Using PBEsol calculations run in VASP, the density, volume per atom and formation energy were determined for 19 crystals of space group P6_3/mmc. The results are shown below. The column for the mean atomic mass requires no calculation, as its values are determined by the chemical formula alone.

```
crystal,density (g/cm³),mean atomic mass (u),volume per atom (Å³),formation energy (eV/atom)
TiO2,1.8,26.6,24.201,-3.048
Na3Sb,2.7,47.7,28.839,-0.423
Mg3Sn,3.6,47.9,22.070,-0.143
CsVBr3,4.6,84.7,30.756,-1.370
CaGa2,4.9,59.8,20.416,-0.555
CaInAs,5.2,76.6,24.654,-0.468
KPbAs,5.3,107.1,33.812,-0.140
CsHfBr3,5.9,110.2,31.102,-1.446
Ba3Nb2SnO9,6.0,57.4,15.990,-2.738
Zr2SnC,7.4,78.3,17.601,-0.895
RuB2,7.8,40.9,8.759,-0.315
ScHfSi,7.8,83.8,17.952,-0.553
CrCoGe,8.6,61.2,11.812,-0.126
Zr2HfC,8.7,93.2,17.893,-0.470
Cu2AuSn3,9.6,113.4,19.644,-0.132
CdAg3,10.5,109.0,17.319,-0.060
OsSi,10.5,109.2,17.199,0.455
Hf2InC,11.7,121.0,17.193,-0.791
PtIr3,22.3,192.9,14.387,0.174
```

In these crystals, a higher mean atomic mass generally goes along with a higher density. A counterexample is provided by CsVBr3, whose mean atomic mass of 84.7 u is higher than the 40.9 u of RuB2, while its density of 4.6 g/cm³ is lower than that of RuB2, which is 7.8 g/cm³. The lower density of CsVBr3 compared with RuB2 comes from the larger room its atoms take up, with a volume per atom of 30.756 Å³ against 8.759 Å³. This outweighs the higher mean atomic mass of CsVBr3, since density is mean atomic mass divided by volume per atom.